Calculated Poisson's ratio and elastic constant C12 of 7 elemental crystals are given below. Method: BLYP. Program: SIESTA.

| crystal | Poisson's ratio | C12 (GPa) |
|---|---|---|
| Ru (fcc) | 0.2567 | 194.7 |
| Mg (hcp) | 0.2690 | 19.3 |
| Cu (hcp) | 0.3577 | 112.7 |
| Ti (fcc) | 0.3632 | 97.9 |
| Na (bcc) | 0.3147 | 7.9 |
| Fe (bcc) | 0.3944 | 152.8 |
| C (diamond) | 0.0594 | 90.1 |

The highest elastic constant C12 belongs to Ru, at 194.7 GPa. The lowest belongs to Na, at 7.9 GPa. Sorting by elastic constant C12 gives no clear pattern in Poisson's ratio.